### Maximum instantaneous d-shell moment, Sommerfeld coefficient and quasiparticle mass enhancement of crystals that contain tin

This table covers 12 crystals that contain tin. Their maximum instantaneous d-shell moment, Sommerfeld coefficient and quasiparticle mass enhancement were calculated in w2dynamics 1.1.5 on the bands of Quantum ESPRESSO 7.5 at the PBEsol+DMFT level. Geometries were relaxed with r2SCAN before the runs reported here. DMFT describes the paramagnet at 600 K.

| crystal | structure | max. instantaneous moment of a d shell (μB) | Sommerfeld coefficient γ (mJ/(K²·mol of atoms)) | mass enhancement |
|---|---|---|---|---|
| AgPd2Sn | Heusler | 0.65 | 0.82 | 1.02 |
| Pd3Sn | Cu3Au type | 0.67 | 0.38 | 1.03 |
| CuAuPdSn2 | P3m1 | 0.68 | 0.78 | 1.00 |
| AgAuPdSn2 | P3m1 | 0.68 | 0.72 | 1.00 |
| GaNi4Sn2Sb | I4/mmm | 0.96 | 2.00 | 1.23 |
| InNiAuSn | P3m1 | 0.96 | 1.38 | 1.13 |
| Ni3AuSn2 | P6/mmm | 0.97 | 1.79 | 1.41 |
| Ga4Co6Ge3Sn | C2 | 1.37 | 1.88 | 1.42 |
| CoSn2 | I4/mcm | 1.39 | 1.56 | 1.36 |
| CoIr2Sn3 | Cmmm | 1.40 | 1.19 | 1.27 |
| Nb6AlSn | Pm-3 | 1.74 | 4.45 | 1.13 |
| V3Sn | Pm-3n | 1.96 | 5.18 | 1.43 |

For Ga4Co6Ge3Sn and V3Sn, the quasiparticle mass enhancement barely differs (1.42, 1.43), while the maximum instantaneous d-shell moment does (1.37 μB, 1.96 μB). On the whole, entries whose quasiparticle mass enhancement is larger also show a larger maximum instantaneous d-shell moment. Ni3AuSn2 runs against this trend: its quasiparticle mass enhancement is larger than that of Nb6AlSn (1.41 against 1.13), yet its maximum instantaneous d-shell moment, at 0.97 μB, is smaller than the 1.74 μB of Nb6AlSn. Taken as a group, the 4 crystals that contain palladium have a mean quasiparticle mass enhancement of 1.01, while the others have one of 1.30.